Computed density of states near the Fermi level and substitution energy for point defects in crystals that contain chromium

Using PBEsol in Quantum ESPRESSO 7.5, we calculated the density of states near the Fermi level and substitution energy of 12 point defects in crystals that contain chromium, and the results are collected in the table below.

| crystal | crystal structure | defect | DOS within 0.4 eV of the Fermi level (states/eV per atom) | substitution energy (eV) |
|---|---|---|---|---|
| Cr2CuS4 | spinel | Al-doped, cell of 28 atoms | 0.3 | −1.492 |
| Cr2WP3 | P-6m2 | Nb-doped, cell of 24 atoms | 0.5 | −0.468 |
| Cr3Si | Pm-3n | V-doped, cell of 32 atoms | 0.7 | −0.364 |
| Nb2Cr2CN | P4mm | Zr-doped, cell of 24 atoms | 0.5 | −0.188 |
| CrN | rock salt | Mo-doped, cell of 32 atoms | 0.8 | −0.092 |
| CrSi2 | I4/mmm | Re-doped, cell of 27 atoms | 0.2 | 0.226 |
| TaCrO4 | Cmmm | Nb-doped, cell of 24 atoms | 0.2 | 0.567 |
| TaNbCr4 | F-43m | Mn-doped, cell of 24 atoms | 1.0 | 1.029 |
| Cr4AlGaC2 | P-6m2 | Cd-doped, cell of 32 atoms | 0.9 | 1.144 |
| NbCrN | P4/nmm | W-doped, cell of 24 atoms | 0.4 | 1.778 |
| CrO2 | P4_2/mnm | Sb-doped, cell of 24 atoms | 0.3 | 1.864 |
| Cr2AlC | P6_3/mmc | Pb-doped, cell of 32 atoms | 0.9 | 2.310 |

There is no obvious pattern linking the density of states near the Fermi level to the substitution energy in this set. If the table is split in two, the 3 crystals that contain carbon average 0.8 states/eV per atom in density of states near the Fermi level, while the remaining ones average 0.5 states/eV per atom. The defects are taken to be neutral, and the energies count atoms as exchanged with the elements in their pure form.